The maximum zone-centre phonon frequency without LO shift, density and mean nearest-neighbour distance shown here for 10 crystals that contain niobium were not measured but calculated, with SevenNet-0 as implemented in SevenNet 0.13.0.

| crystal | max. phonon at Γ, no LO shift (cm⁻¹) | density (g/cm³) | mean nearest-neighbour distance (Å) |
|---|---|---|---|
| NbSbH2O6 (R-3) | 1474.03 | 5.65 | 1.56 |
| Na2TaNbO6 (Amm2) | 867.46 | 4.01 | 1.98 |
| HfNbIr2O8 (C2/m) | 673.70 | 9.16 | 2.03 |
| ZrNb2Pb3O9 (Cmmm) | 609.43 | 8.10 | 2.20 |
| Zr2TaNbN4 (Pmm2) | 596.85 | 9.23 | 2.24 |
| NbVCN (P3m1) | 592.71 | 6.76 | 2.14 |
| TiNbO4 (I4_1/a) | 590.43 | 5.41 | 1.92 |
| Nb3Mo2CN4 (Amm2) | 533.85 | 8.23 | 2.23 |
| Nb6GePb (P-6m2) | 183.27 | 9.37 | 2.90 |
| Nb2W3 (I4/mmm) | 167.54 | 14.46 | 2.78 |

The highest density in the table was found for Nb2W3 (14.46 g/cm³), the lowest for Na2TaNbO6 (4.01 g/cm³). In most cases, a higher density was accompanied by a larger mean nearest-neighbour distance.

A comparison of NbSbH2O6 and Na2TaNbO6 gave a contrary result: NbSbH2O6 had a higher density (5.65 g/cm³, against 4.01 g/cm³ for Na2TaNbO6), but its mean nearest-neighbour distance was smaller (1.56 Å, against 1.98 Å). With values of density of 9.23 g/cm³ and 9.37 g/cm³, Zr2TaNbN4 and Nb6GePb were almost alike in this respect, yet their mean nearest-neighbour distance was clearly different: 2.24 Å for Zr2TaNbN4 and 2.90 Å for Nb6GePb. For the rest of the table the mean density was 9.61 g/cm³, whereas for the 5 crystals that contain oxygen it was 6.47 g/cm³.